## Calculated values for crystals that contain tin: elastic constant C44, transverse speed of sound and elastic constant C13

Collected below are the elastic constant C44, transverse speed of sound and elastic constant C13 of 8 crystals that contain tin, obtained from PET-OMat-S+D3(BJ) calculations carried out with UPET.

| crystal | C44 (GPa) | transverse speed of sound (km/s) | C13 (GPa) |
|---|---|---|---|
| Hf2AgIrSn2 (R3m) | 46.2 | 2.1 | 85.9 |
| Ge3Sn3N8 (R3) | 49.0 | 2.9 | 67.9 |
| TiSi8SnC10 (R3m) | 85.8 | 5.8 | 65.7 |
| MgCdSn2P4 (I-4) | 40.6 | 2.6 | 49.6 |
| Li2CdSnS4 (I-42m) | 21.0 | 2.2 | 34.1 |
| MgSn2I3Br3 (P-31m) | 16.8 | 1.5 | 24.8 |
| SiGeSn2 (R3m) | 28.6 | 2.5 | 23.2 |
| Si6GeSn5 (P3m1) | 28.1 | 2.8 | 15.2 |

The elastic constant C13 ranges from 15.2 GPa for Si6GeSn5 to 85.9 GPa for Hf2AgIrSn2. The table shows a general tendency for the elastic constant C13 to rise with the elastic constant C44, even if individual crystals depart from it. A comparison of TiSi8SnC10 with Hf2AgIrSn2 runs the other way. With 85.8 GPa against 46.2 GPa, the elastic constant C44 of TiSi8SnC10 is higher, while its elastic constant C13, 65.7 GPa against 85.9 GPa, is lower.

It should be kept in mind that calculations like these cannot tell whether all of the crystals can be made. Several exist only on paper.